**Computed mean nearest-neighbour distance and band gap for a set of crystals that contain hydrogen**

This data set lists the mean nearest-neighbour distance and band gap of 13 crystals that contain hydrogen, all calculated with PBEsol in ABINIT 10.8.3.

| crystal | mean nearest-neighbour distance (Å) | band gap (eV) |
|---|---|---|
| HfH2 (fluorite) | 2.03 | 0.00 |
| ScHfH4 (R-3m) | 2.02 | 0.00 |
| NbH2 (fluorite) | 1.96 | 0.00 |
| CaH2 (fluorite) | 2.32 | 0.00 |
| LaH2 (fluorite) | 2.42 | 0.00 |
| MgH2 (fluorite) | 2.05 | 0.00 |
| SrGaSiH (P3m1) | 2.10 | 0.28 |
| Li4PH (I4_1/a) | 1.97 | 1.09 |
| MgH2 (Pnma) | 1.99 | 1.73 |
| InH3O3 (P6_3/m) | 1.16 | 2.58 |
| AlH3 (Pnnm) | 1.71 | 3.00 |
| GaHO2 (Pnnm) | 1.40 | 3.49 |
| LiAlH4 (P-43m) | 1.67 | 3.63 |

Looking at the band gap and the mean nearest-neighbour distance side by side, one tends to fall as the other rises: a larger band gap mostly comes with a smaller mean nearest-neighbour distance. Set against NbH2, SrGaSiH breaks the pattern: with 0.28 eV its band gap is larger than the 0.00 eV of NbH2, but with 2.10 Å its mean nearest-neighbour distance is larger than the 1.96 Å of NbH2.